**Calculated longitudinal speed of sound and lattice parameter a of crystals with the wurtzite structure**

This table contains 15 crystals with the wurtzite structure. For each, the longitudinal speed of sound and lattice parameter a were calculated with PET-OMat-S+D3(BJ) in UPET.

\begin{tabular}{lrr}
\hline
crystal & longitudinal speed of sound (km/s) & a (Å) \\
\hline
HgTe & 2.7 & 4.627 \\
CdTe & 3.1 & 4.608 \\
InSb & 3.3 & 4.625 \\
ZnTe & 3.7 & 4.297 \\
InAs & 3.9 & 4.316 \\
CdS & 4.1 & 4.153 \\
ZnSe & 4.3 & 3.995 \\
InP & 4.7 & 4.160 \\
InN & 5.5 & 3.556 \\
ZnO & 5.9 & 3.262 \\
MgS & 6.2 & 4.012 \\
GaN & 7.4 & 3.196 \\
MgO & 7.8 & 3.298 \\
AlN & 10.5 & 3.109 \\
BN & 16.0 & 2.541 \\
\hline
\end{tabular}

The lattice parameter a ranges from 2.541 Å for BN to 4.627 Å for HgTe. In most cases, a larger lattice parameter a goes with a lower longitudinal speed of sound.

Compared with InN, MgS has a larger lattice parameter a (4.012 Å against 3.556 Å) but a longitudinal speed of sound that is higher (6.2 km/s against 5.5 km/s). This pair runs against the tendency. A mean lattice parameter a of 3.101 Å is found for the 4 crystals that contain nitrogen, compared with 4.123 Å for the rest.